# Computed band gap and effective electron mass for a set of crystals of space group C2/m that contain bromine

This section turns to 8 crystals of space group C2/m that contain bromine, whose band gap and effective electron mass were computed with r2SCAN as implemented in VASP 6.6.1 and are listed in the table that follows. Unlike the other columns, the mean atomic mass is not calculated but simply follows from the formula of each crystal.

<table>
<tr><th>crystal</th><th>band gap (eV)</th><th>electron mass (mₑ)</th><th>mean atomic mass (u)</th></tr>
<tr><td>Ca2I3Br</td><td>4.1</td><td>0.680</td><td>90.13</td></tr>
<tr><td>ZnH8Br2N4</td><td>5.0</td><td>0.589</td><td>19.29</td></tr>
<tr><td>InCdS2Br</td><td>1.8</td><td>0.480</td><td>74.25</td></tr>
<tr><td>K5Br2Cl3</td><td>5.3</td><td>0.421</td><td>46.16</td></tr>
<tr><td>K2BrCl</td><td>5.3</td><td>0.416</td><td>48.39</td></tr>
<tr><td>Cs3Mg3Br7Cl2</td><td>4.7</td><td>0.394</td><td>73.46</td></tr>
<tr><td>Rb6Br5Cl</td><td>4.9</td><td>0.338</td><td>78.98</td></tr>
<tr><td>Rb12IBr10Cl</td><td>4.5</td><td>0.332</td><td>82.79</td></tr>
</table>

Although the mean atomic mass of InCdS2Br (74.25 u) is almost identical to that of Cs3Mg3Br7Cl2 (73.46 u), the two differ markedly in band gap, with 1.8 eV against 4.7 eV. Broadly speaking, the band gap falls as the mean atomic mass rises in this set, so that crystals with a higher mean atomic mass mostly show a smaller band gap. The comparison between Rb12IBr10Cl and InCdS2Br does not fit this picture. The mean atomic mass of Rb12IBr10Cl is 82.79 u, higher than the 74.25 u of InCdS2Br, but the band gap of Rb12IBr10Cl is larger, at 4.5 eV compared with 1.8 eV. Averaging the band gap separately gives 4.9 eV for the 5 crystals that contain chlorine and 3.6 eV for the rest of the table. These results say nothing about whether each crystal can be made in practice, and some of the structures considered are purely hypothetical.